## Calculated maximum zone-centre phonon frequency without LO shift, lattice parameter a and minimum optical phonon frequency of crystals of space group P6_3/mmc

Using SevenNet-0+D3(BJ) as implemented in SevenNet, the maximum zone-centre phonon frequency without LO shift, lattice parameter a and minimum optical phonon frequency were computed for 6 crystals of space group P6_3/mmc. The table summarizes these values.

| crystal | max. phonon at Γ, no LO shift (cm⁻¹) | a (Å) | min. optical phonon at Γ (cm⁻¹) |
|---|---|---|---|
| LiTaO2 | 784 | 2.87 | 41 |
| NaTaO2 | 647 | 2.96 | 62 |
| NaBeSb | 396 | 4.13 | 39 |
| GaS | 332 | 3.58 | 26 |
| InS | 307 | 3.88 | 20 |
| InSe | 236 | 4.02 | 11 |

Crystals with a higher maximum zone-centre phonon frequency without LO shift tend to have a higher minimum optical phonon frequency as well, although the relation is not strict. Not every pair follows this rule. With 784 cm⁻¹ against 647 cm⁻¹, LiTaO2 has a higher maximum zone-centre phonon frequency without LO shift than NaTaO2, but its minimum optical phonon frequency is lower: 41 cm⁻¹ compared with 62 cm⁻¹. The minimum optical phonon frequency ranges from 11 cm⁻¹ for InSe to 62 cm⁻¹ for NaTaO2.